Calculations with SevenNet-l3i5 in SevenNet give the Poisson's ratio and minimum optical phonon frequency of 11 crystals of space group C2/m, collected in the table below.

<table>
<tr><th>crystal</th><th>Poisson's ratio</th><th>min. optical phonon at Γ (cm⁻¹)</th></tr>
<tr><td>Ca2TiTeO6</td><td>0.3142</td><td>-331.03</td></tr>
<tr><td>NaAu7O4</td><td>0.4440</td><td>20.55</td></tr>
<tr><td>NiCuPd2Sn4</td><td>0.4178</td><td>50.28</td></tr>
<tr><td>LaInAu2O4</td><td>0.4001</td><td>58.62</td></tr>
<tr><td>BaCa5</td><td>0.3038</td><td>59.99</td></tr>
<tr><td>AlInO3</td><td>0.3077</td><td>76.71</td></tr>
<tr><td>ZrHf4O10</td><td>0.3118</td><td>80.70</td></tr>
<tr><td>Sc3In2N5</td><td>0.2799</td><td>111.23</td></tr>
<tr><td>YAl3O6</td><td>0.2737</td><td>123.95</td></tr>
<tr><td>Ca2Ge3O8</td><td>0.3122</td><td>125.59</td></tr>
<tr><td>Al4GeO8</td><td>0.2660</td><td>161.20</td></tr>
</table>

Al4GeO8 tops the list for minimum optical phonon frequency with 161.20 cm⁻¹, while Ca2TiTeO6 comes last with -331.03 cm⁻¹. Where the Poisson's ratio is higher, the minimum optical phonon frequency is mostly lower. The tendency has exceptions, among them Ca2Ge3O8 and BaCa5. Although the Poisson's ratio of Ca2Ge3O8 is higher, at 0.3122 against 0.3038, its minimum optical phonon frequency is higher: 125.59 cm⁻¹ against 59.99 cm⁻¹. Although Ca2TiTeO6 and ZrHf4O10 share nearly the same Poisson's ratio (0.3142 and 0.3118), they differ clearly in minimum optical phonon frequency, with -331.03 cm⁻¹ and 80.70 cm⁻¹. On average, the minimum optical phonon frequency comes to -48.48 cm⁻¹ for the 3 crystals that contain calcium, and to 85.41 cm⁻¹ for the rest. Among the phonon frequencies listed, negative values mark imaginary frequencies, and those indicate that the structure is not stable in its present form.